The maximum zone-centre phonon frequency without LO shift and minimum optical phonon frequency of 7 crystals of two elements were computed with LDA. VASP was used for all runs, and the table shows the results.

| crystal | max. phonon at Γ, no LO shift (cm⁻¹) | min. optical phonon at Γ (cm⁻¹) |
|---|---|---|
| TaGe (P6_3/mmc) | 308.9 | 39.53 |
| WMo3 (Fm-3m) | 227.9 | 175.28 |
| NiCu (P4/mmm) | 300.0 | 205.32 |
| TiGe (P6_3/mmc) | 339.9 | 108.26 |
| HfO2 (rutile) | 817.5 | 97.78 |
| IrMo2 (fluorite) | 199.2 | 154.53 |
| ZnTe (wurtzite) | 190.7 | 42.60 |

The minimum optical phonon frequency is highest for NiCu (205.32 cm⁻¹) and lowest for TaGe (39.53 cm⁻¹). Across these crystals, the minimum optical phonon frequency says little about the maximum zone-centre phonon frequency without LO shift.